The following table reports calculated values of the band gap and effective electron mass for 11 crystals of three elements, obtained at the r2SCAN level in VASP. Before these calculations, all structures were relaxed using PBEsol. Only the mean atomic mass is independent of the calculations, being determined by the formula alone.

```
crystal            band gap (eV)  electron mass (mₑ)  mean atomic mass (u)
AlGa3Sb4 (R3m)             0.591                0.04                  90.4
In2BrCl (Amm2)             0.916                0.23                  86.2
Mg3CdO4 (Cm)               1.925                0.33                  31.2
Mg4Ta2Se9 (P-3c1)          0.780                0.37                  78.0
Cs2ZnCl4 (P2_1/m)          5.321                0.45                  67.6
TiSi3C4 (P3m1)             1.329                0.52                  22.5
ZrHfO4 (I-4m2)             4.664                0.67                  55.6
YScN2 (P3m1)               1.631                0.67                  40.5
ZrSO (P2_13)               2.843                0.96                  46.4
NaCrO2 (C2/m)              2.620                1.17                  26.7
ScAlO3 (R32)               5.022                1.94                  24.0
```

On the whole, the effective electron mass and the mean atomic mass move in opposite directions: where the effective electron mass is larger, the mean atomic mass is usually lower. One pair that goes against it is ZrHfO4 and Mg3CdO4. Although ZrHfO4 has the larger effective electron mass, 0.67 mₑ compared with 0.33 mₑ, its mean atomic mass of 55.6 u is higher than the 31.2 u of Mg3CdO4. Of the crystals in the table, ScAlO3 has the largest effective electron mass, at 1.94 mₑ, while AlGa3Sb4 has the smallest, at 0.04 mₑ.